**Films with (100) faces that contain oxygen: ionisation energy, electron affinity and band gap**

Calculated with HSE06@PBE in GPAW 26.7.0, the ionisation energy, electron affinity and band gap of 8 films with (100) faces that contain oxygen are set out below. All crystal structures were relaxed beforehand with PBEsol.

| crystal | crystal structure | film | ionisation energy (eV) | electron affinity (eV) | band gap (eV) |
|---|---|---|---|---|---|
| Nb2SeCO2(100) | P2_1 | 10.9 Å | 6.8 | 5.2 | 1.6 |
| Bi2Se2O(100) | P4/nmm | 4.0 Å | 6.0 | 4.2 | 1.9 |
| Ta3P3Se2O13(100) | – | 10 Å, Se at the surface | 6.1 | 4.1 | 2.0 |
| RbAuO2(100) | Cmcm | 7.1 Å | 4.9 | 2.3 | 2.6 |
| MgPbO2(100) | P4/nmm | 4.0 Å | 5.6 | 2.8 | 2.8 |
| Li2SnO3(100) | Cmc2_1 | 10.1 Å | 7.5 | 3.5 | 3.9 |
| BaSrO4(100) | Pmn2_1 | 10.1 Å | 4.7 | 0.8 | 4.0 |
| Mg2SiSnO6(100) | – | 10 Å, Sn at the surface | 7.8 | 3.6 | 4.2 |

Where the electron affinity is larger, the band gap is generally smaller. The tendency does not hold for Mg2SiSnO6(100) and RbAuO2(100). Here the crystal with the larger electron affinity, Mg2SiSnO6(100) (3.6 eV against 2.3 eV), has the larger band gap (4.2 eV against 2.6 eV). For the 3 crystals that contain selenium, the electron affinity averages 4.5 eV. The remaining entries average 2.6 eV. The electron affinity ranges from 0.8 eV for BaSrO4(100) to 5.2 eV for Nb2SeCO2(100).